## A table of formation energy and volume per atom for crystals of space group Imm2

For 13 crystals of space group Imm2, we calculate the formation energy and volume per atom with PBE, running the calculations in SIESTA 5.4.2, and collect the results in the table below. The formula alone fixes the mean atomic mass, so this column is not a computed result.

```
crystal,mean atomic mass (u),formation energy (eV/atom),volume per atom (Å³)
ScSn2BiO6,58.73,-1.54,15.6
Sr2Ca2Bi2O,98.48,-1.58,29.9
Cs2MnFeS4,63.11,-1.00,29.5
Cd3TeSeS,95.98,-0.55,30.6
SrGa2Sn2,92.90,-0.31,27.9
Ga3Sb2P,80.61,-0.22,27.0
Al2In3Sb3As2,91.35,-0.21,31.4
MoSi2C3,31.36,0.24,11.5
ZrHfCr2W2,123.56,-0.08,16.8
Si5C,25.41,0.13,16.8
TiV2W3N6,65.44,-1.08,9.7
ZrHf3N4,85.34,-1.89,11.9
Al4In4BiAs7,81.29,-0.29,27.9
```

Knowing the formation energy of a crystal here tells us little about its mean atomic mass. Between ZrHf3N4, at -1.89 eV/atom, and MoSi2C3, at 0.24 eV/atom, lie the formation energies of all the other crystals. The mean formation energy reaches -1.14 eV/atom in the 3 crystals that contain bismuth and -0.50 eV/atom in the remaining crystals. Because PBE usually gives slightly larger volumes than measured, its densities run slightly too low.